Table of mean nearest-neighbour distance, formation energy and density for crystals of space group Cm

The table lists the mean nearest-neighbour distance, formation energy and density of 9 crystals of space group Cm, calculated with PET-OMat-S in UPET. The column for mean atomic mass is derived from the formula alone.

| crystal | mean nearest-neighbour distance (Å) | mean atomic mass (u) | formation energy (eV/atom) | density (g/cm³) |
|---|---|---|---|---|
| YSc3InN5 | 2.26 | 40.9 | −1.449 | 5.438 |
| Ti2CN | 2.13 | 30.4 | −1.363 | 5.102 |
| TaNbCN | 2.24 | 75.0 | −0.756 | 10.996 |
| MnFeP2 | 2.25 | 43.2 | −0.634 | 6.182 |
| TiNb3C2 | 2.17 | 58.4 | −0.542 | 6.920 |
| Al2In6AsN7 | 2.10 | 57.2 | −0.154 | 5.965 |
| Al3Ga2Sb5 | 2.69 | 82.9 | −0.143 | 4.566 |
| Cu3AgPt | 2.57 | 98.7 | −0.019 | 11.861 |
| Si3Ge4Sn2C | 2.29 | 62.4 | 0.249 | 4.785 |

Where the formation energy is higher, the mean atomic mass is mostly higher as well. Compare Al2In6AsN7 and TaNbCN: the formation energy is −0.154 eV/atom against −0.756 eV/atom, the mean atomic mass 57.2 u against 75.0 u, so Al2In6AsN7 combines a higher formation energy with a mean atomic mass that is lower.

The formation energy ranges from −1.449 eV/atom for YSc3InN5 to 0.249 eV/atom for Si3Ge4Sn2C. The 4 crystals that contain nitrogen have a mean formation energy of −0.930 eV/atom, the others one of −0.218 eV/atom.